Below are calculated values for 10 crystals that contain chlorine. The table gives the band gap and shortest interatomic distance, computed with r2SCAN+rVV10 in the unnamed code. The mean atomic mass is not a result of the calculations. It follows from the formula.

```
crystal              mean atomic mass (u)  band gap (eV)  shortest distance (Å)
YCl (R-3m)                          62.18            0.0                  2.753
CoCl2 (CdI2 type)                   43.28            1.5                  2.428
CoCl2 (R-3m)                        43.28            1.5                  2.428
MnCl2 (R-3m)                        41.95            2.7                  2.532
Cs2AgAuCl6 (I4/mmm)                 78.34            0.5                  2.344
NiCl2 (R-3m)                        43.20            2.2                  2.389
ScCl3 (R-3)                         37.83            4.1                  2.487
ScCl (R-3m)                         40.20            0.0                  2.577
CrCl3 (R-3)                         39.59            2.4                  2.345
CrCl3 (C2/m)                        39.59            2.4                  2.344
```

In this table, the band gap and the shortest interatomic distance show no clear relation.